The table lists the ionisation energy, electron affinity and band gap of 13 films with (110) faces, all calculated with SCAN in VASP. Before these calculations, we relax the crystal structures with r2SCAN.

```
crystal,crystal structure,film,ionisation energy (eV),electron affinity (eV),band gap (eV)
GeO2(110),I-42d,5.4 Å,8.4,5.483,2.87
SiO2(110),C222_1,8.8 Å,7.3,4.045,3.30
AgGaS2(110),I-42d,4.1 Å,6.5,3.688,2.86
SrCl2(110),fluorite,12.2 Å,6.4,1.178,5.26
CdS(110),zinc blende,10.3 Å,6.2,4.306,1.93
AlP(110),zinc blende,13.5 Å,6.0,4.551,1.42
InAgSe2(110),I-42d,6.4 Å,5.9,4.208,1.68
ZnO(110),rock salt,15.1 Å,5.3,4.823,0.50
GaAs(110),zinc blende,22.0 Å,5.1,4.081,0.99
SrS(110),rock salt,8.5 Å,4.4,1.643,2.71
ZrCoBi(110),half-Heusler,11.0 Å,4.1,3.881,0.25
BaSe(110),rock salt,6.9 Å,3.7,2.231,1.42
YN(110),rock salt,6.9 Å,3.0,1.745,1.22
```

The band gap and the ionisation energy mostly go up together in this table. The tendency fails for SrS(110) against AlP(110): the band gap of SrS(110) is larger (2.71 eV versus 1.42 eV), and still its ionisation energy is lower (4.4 eV versus 6.0 eV). Compare also BaSe(110) and ZnO(110): the band gap is 1.42 eV for BaSe(110) and 0.50 eV for ZnO(110), so BaSe(110) has the larger band gap. The ionisation energy, however, is lower for BaSe(110) (3.7 eV) than for ZnO(110) (5.3 eV). The band gap ranges from 0.25 eV for ZrCoBi(110) to 5.26 eV for SrCl2(110).